The table lists the band gaps of 11 crystals that contain mercury, calculated with PBE+D3(BJ) in CP2K. Before these calculations, the structures were relaxed with r2SCAN. No calculation is needed for the mean atomic mass, which follows from the formula.

```json
[
  {"crystal": "Cd2Hg2Te3Se (R3m)", "mean atomic mass (u)": 136.0, "band gap (eV)": 0.000},
  {"crystal": "Cd3Hg2Se2S3 (R3m)", "mean atomic mass (u)": 99.3, "band gap (eV)": 0.000},
  {"crystal": "Hg3SeS2 (P3m1)", "mean atomic mass (u)": 124.1, "band gap (eV)": 0.000},
  {"crystal": "Hg3TeSeS (P3m1)", "mean atomic mass (u)": 140.1, "band gap (eV)": 0.000},
  {"crystal": "ZnHgSe2 (P3m1)", "mean atomic mass (u)": 106.0, "band gap (eV)": 0.000},
  {"crystal": "MgCd2HgSe4 (Cm)", "mean atomic mass (u)": 95.7, "band gap (eV)": 0.574},
  {"crystal": "MgCd2HgTe4 (Cm)", "mean atomic mass (u)": 120.0, "band gap (eV)": 0.594},
  {"crystal": "Zn2CdHg2S5 (Imm2)", "mean atomic mass (u)": 80.5, "band gap (eV)": 0.597},
  {"crystal": "Mg2Hg2SeS3 (R3m)", "mean atomic mass (u)": 78.1, "band gap (eV)": 0.616},
  {"crystal": "Mg2ZnCd2HgTe6 (C2)", "mean atomic mass (u)": 108.8, "band gap (eV)": 0.808},
  {"crystal": "MgCd2HgS4 (Cm)", "mean atomic mass (u)": 72.2, "band gap (eV)": 1.110}
]
```

Where the mean atomic mass is higher, the band gap is mostly smaller. The tendency does not hold for MgCd2HgTe4 and Cd3Hg2Se2S3: the mean atomic mass of MgCd2HgTe4 is higher (120.0 u against 99.3 u), but its band gap, 0.594 eV, is larger than that of Cd3Hg2Se2S3, 0.000 eV. Mg2ZnCd2HgTe6 and MgCd2HgSe4 form another exception. Although the mean atomic mass of Mg2ZnCd2HgTe6 is higher (108.8 u against 95.7 u), its band gap is larger (0.808 eV against 0.574 eV). Averaged over the 5 crystals that contain magnesium, the band gap is 0.740 eV, against 0.099 eV for the rest.